Calculated density of states near the Fermi level and volume per atom of crystals of space group Pmmm that contain carbon

For 11 crystals of space group Pmmm that contain carbon we calculated the density of states near the Fermi level and volume per atom with r2SCAN, running VASP 6.6.1, and the results are summarised below. The mean atomic mass is not a calculated result but follows from the formula.

| crystal | DOS within 0.2 eV of the Fermi level (states/eV per atom) | volume per atom (Å³) | mean atomic mass (u) |
|---|---|---|---|
| ZrHf3AsC3 | 0.2 | 14.392 | 92.21 |
| ZrTa3C4 | 0.3 | 11.554 | 85.26 |
| ZrHf3C3N | 0.2 | 12.360 | 84.59 |
| Ta3VC4 | 0.4 | 10.703 | 80.23 |
| Hf3TiC4 | 0.1 | 11.925 | 78.92 |
| Hf2NbVC4 | 0.4 | 11.317 | 68.61 |
| TaNb3C4 | 0.3 | 11.228 | 63.46 |
| ZrNb3C4 | 0.3 | 11.654 | 52.25 |
| HfTi3C4 | 0.3 | 11.337 | 46.27 |
| Mg2Co3Ni3C2 | 0.5 | 10.610 | 42.55 |
| TiVC2 | 0.5 | 9.995 | 30.71 |

- In most cases a crystal with a higher density of states near the Fermi level has a smaller volume per atom.
- The tendency does not hold for ZrHf3AsC3 against Hf3TiC4: the density of states near the Fermi level is higher for ZrHf3AsC3 (0.2 states/eV per atom against 0.1 states/eV per atom), whereas its volume per atom is larger (14.392 Å³ against 11.925 Å³).
- Splitting the table, the 4 crystals that contain zirconium give a mean volume per atom of 12.490 Å³, the remainder 11.016 Å³.